The following table reports calculated formation energy, density and band gap for 10 crystals of space group Cm that contain selenium. The calculations were made with LDA, and CP2K was used throughout.

| crystal | formation energy (eV/atom) | density (g/cm³) | band gap (eV) |
|---|---|---|---|
| Mo2TeSe3 | −0.5502 | 7.32 | 0.7 |
| BiSb3Te2Se4 | −0.2223 | 6.83 | 0.4 |
| Ge2BiSbTe4Se | −0.0742 | 6.64 | 0.0 |
| GePbSe3 | −0.1650 | 6.51 | 0.0 |
| Ga2Sb2Te3Se3 | −0.1719 | 6.24 | 0.0 |
| Ni2AsPSe6 | −0.1153 | 5.84 | 0.0 |
| ZnGaCuSe3 | −0.5295 | 5.64 | 0.0 |
| In4Se3S | −0.5276 | 5.52 | 0.3 |
| Ga4Se3S | −0.6127 | 4.96 | 0.9 |
| Al4Se3S | −0.7806 | 3.37 | 1.1 |

A tendency is apparent: the band gap is mostly smaller in those crystals where the formation energy is higher. An exception is found in BiSb3Te2Se4 and ZnGaCuSe3. The formation energy of BiSb3Te2Se4 is higher (−0.2223 eV/atom against −0.5295 eV/atom), but its band gap, at 0.4 eV, is larger than that of ZnGaCuSe3, at 0.0 eV. A steady decline in the band gap is seen as one element moves down its group: Al4Se3S 1.1 eV, Ga4Se3S 0.9 eV, In4Se3S 0.3 eV.

Calculations of this kind do not show whether all of these crystals can be made, and some of them exist only on paper.